### Results for crystals with the Heusler structure: density of states near the Fermi level and Fermi velocity

The table lists the density of states near the Fermi level and Fermi velocity of 10 crystals with the Heusler structure, calculated with PBE in FLEUR. Prior to the calculations, each structure was relaxed using PBEsol.

| crystal | DOS within 0.2 eV of the Fermi level (states/eV per atom) | mean Fermi velocity (×10⁵ m/s) |
|---|---|---|
| CoNi2Si | 1.23 | 2.20 |
| AlIr2W | 1.35 | 2.66 |
| Ti2NiIr | 0.98 | 3.16 |
| MnMo2Si | 1.03 | 3.28 |
| MnCo2Si | 0.30 | 5.21 |
| Y2NiIr | 0.55 | 5.91 |
| ZnNi2Pb | 0.54 | 5.99 |
| TaNbMo2 | 0.61 | 7.66 |
| CdCu2Pb | 0.31 | 11.22 |
| MgZn2Hg | 0.32 | 13.36 |

A higher density of states near the Fermi level generally goes with a lower Fermi velocity. An exception is TaNbMo2. With a higher density of states near the Fermi level than MnCo2Si (0.61 states/eV per atom and 0.30 states/eV per atom), it has the higher Fermi velocity (7.66 ×10⁵ m/s and 5.21 ×10⁵ m/s). Of all entries, MgZn2Hg has the highest Fermi velocity, at 13.36 ×10⁵ m/s. CoNi2Si has the lowest, at 2.20 ×10⁵ m/s.